Calculated volume per atom and maximum atomic spin moment of crystals of space group I-43m

For this part of the work we calculated the volume per atom and maximum atomic spin moment of 14 crystals of space group I-43m, using PBE+U as implemented in VASP, and the results are collected in the table below. It should be kept in mind that these calculations say nothing about whether every crystal listed can be synthesised, and some are known only from theory.

```
crystal      volume per atom (Å³)  max. spin moment of an atom (μB)
Gd3Al2Sb3P6                  26.5                               7.0
GdAl12Pb16                   26.4                               7.0
Rb3GdO3                      26.8                               6.9
Eu4LuMg24                    26.1                               6.8
Eu4LuHg24                    27.0                               6.8
Na10EuSn12                   31.6                               6.7
Eu6Ag6As17                   24.6                               6.7
Li16EuAl12                   18.2                               6.7
Mn3P4O6F6                    15.2                               4.7
Mn3Bi4O6F6                   17.0                               4.6
Mn3Cr4O6F6                   15.7                               4.6
Sr4Mn6MoO16                  17.8                               3.9
Mg3Cr4O6F6                   14.0                               3.0
Ni3As4O6F6                   13.7                               1.8
```

In most cases, the crystals whose maximum atomic spin moment is larger are also those whose volume per atom is larger. The comparison between GdAl12Pb16 and Na10EuSn12 runs the other way. Although the maximum atomic spin moment of GdAl12Pb16 is larger, at 7.0 μB against 6.7 μB, its volume per atom is smaller, at 26.4 Å³ against 31.6 Å³.